### Notes on mean nearest-neighbour distance, band gap, formation energy and density of crystals of space group C2

This table holds the mean nearest-neighbour distance, band gap, formation energy and density of 11 crystals of space group C2, calculated with PBEsol in VASP 6.6.1.

```
crystal         mean nearest-neighbour distance (Å)  band gap (eV)  formation energy (eV/atom)  density (g/cm³)
V4Si7Ge                                        2.46           0.00                     -0.5136             5.16
Al8Cu3Ir                                       2.49           0.00                     -0.3058             5.61
Hf3Si3As8                                      2.46           0.00                     -0.2412             6.73
Ta2Si3Ge                                       2.56           0.00                     -0.4541             9.72
LuSbAs                                         2.79           0.00                     -0.7752             8.94
Al3Ga6InSb2P12                                 2.38           0.00                     -0.2140             3.93
ZrHf2TiNb2N6                                   2.17           0.00                     -1.7257             9.79
Nb2WCN2                                        2.20           0.00                     -0.9057            10.74
Ti2RuSeS2                                      2.41           0.00                     -0.9637             6.29
Al3Mo3Si2Ge                                    2.58           0.00                     -0.4079             6.41
Al2Ga4As3P3                                    2.39           1.29                     -0.4016             4.20
```

The formation energy and the mean nearest-neighbour distance do not appear to be related in any clear way here.